## Calculated band gap, density and volume per atom of crystals of space group R-3m

In VASP, with PBE+rVV10L, the band gap, density and volume per atom were calculated for 8 crystals of space group R-3m, and the table reports the results.

| crystal | band gap (eV) | density (g/cm³) | volume per atom (Å³) |
|---|---|---|---|
| NbAg | 0.000 | 9.47 | 17.6 |
| PbAs2Te2O2 | 0.524 | 7.20 | 21.2 |
| AlAg | 0.000 | 6.70 | 16.7 |
| PbAs2Te2Se2 | 0.212 | 6.70 | 27.3 |
| PbAs2Te2S2 | 0.410 | 6.21 | 25.9 |
| AlCu | 0.000 | 5.49 | 13.7 |
| LiInSe2 | 0.771 | 5.35 | 21.7 |
| SnP3 | 0.000 | 4.18 | 21.0 |

- Crystals with a larger volume per atom mostly have a larger band gap as well.
- An exception is PbAs2Te2Se2 against PbAs2Te2O2: PbAs2Te2Se2 has the larger volume per atom of the two (27.3 Å³ against 21.2 Å³), yet its band gap of 0.212 eV is smaller than that of PbAs2Te2O2 (0.524 eV).
- For PbAs2Te2O2 0.524 eV, PbAs2Te2S2 0.410 eV, PbAs2Te2Se2 0.212 eV, which differ only in one element taken further down its group, the band gap goes down at each step.